### Crystals of three elements: mean nearest-neighbour distance and minimum optical phonon frequency

The table covers 12 crystals of three elements. Each row gives the mean nearest-neighbour distance and minimum optical phonon frequency as calculated with PBEsol in VASP 6.6.1.

```
crystal,mean nearest-neighbour distance (Å),min. optical phonon at Γ (cm⁻¹)
Al4CuRu (P4/mmm),2.52,110.7
HfTeS (F-43m),2.64,47.2
ZrSn3C4 (P-43m),2.18,125.5
NaSbO2 (P4mm),2.14,187.5
Na2SeO4 (Cmcm),1.85,13.8
CsAu3S2 (P-3m1),2.55,41.3
Pt3Se4S2 (C2/m),2.45,63.2
KAlTe2 (I4/mcm),2.85,59.5
TiAl6Ni (C2/m),2.62,55.2
BaAl2Si2 (I4/mmm),2.72,122.5
Ga2In3As5 (Imm2),2.51,45.1
Mg6ZnS7 (R-3m),2.57,61.5
```

Of all entries, NaSbO2 has the highest minimum optical phonon frequency (187.5 cm⁻¹), while the minimum optical phonon frequency of Na2SeO4 is lowest (13.8 cm⁻¹). There is no clear trend between the minimum optical phonon frequency and the mean nearest-neighbour distance here.